Computed density, Young's modulus and linear thermal expansion coefficient at 300 K of crystals of space group P-4m2

Below are 9 crystals of space group P-4m2. For each one, the table shows the density, Young's modulus and linear thermal expansion coefficient at 300 K that come out of our PBEsol calculations in VASP 6.6.1.

```
crystal     density (g/cm³)  Young's modulus (GPa)  linear thermal expansion at 300 K (×10⁻⁶/K)
Si7C                  2.509                 164.23                                         2.53
Si5Ge3                3.552                 142.78                                         3.82
AlIn3P4               4.277                  90.29                                         4.10
AlIn3As4              5.204                  73.87                                         4.85
AlIn3Sb4              5.366                  56.46                                         4.87
Cd2TeS                5.446                  40.59                                         4.90
SiGe3                 4.645                 129.16                                         5.15
TaNbRu2Sb2           10.410                 195.55                                         5.76
Nb2FeRuSb2            8.965                 203.76                                         6.25
```

If we compare any two crystals, the one with the higher density most often has the larger linear thermal expansion coefficient at 300 K as well. One exception shows up with AlIn3Sb4 and SiGe3: AlIn3Sb4 has the higher density (5.366 g/cm³ against 4.645 g/cm³), and still its linear thermal expansion coefficient at 300 K is smaller, 4.87 ×10⁻⁶/K against 5.15 ×10⁻⁶/K. Of all these crystals, Si7C shows the smallest linear thermal expansion coefficient at 300 K at 2.53 ×10⁻⁶/K, while Nb2FeRuSb2 reaches 6.25 ×10⁻⁶/K, the largest linear thermal expansion coefficient at 300 K here. Among these crystals, 3 contain antimony. Their linear thermal expansion coefficient at 300 K averages 5.63 ×10⁻⁶/K, compared with 4.22 ×10⁻⁶/K for the others.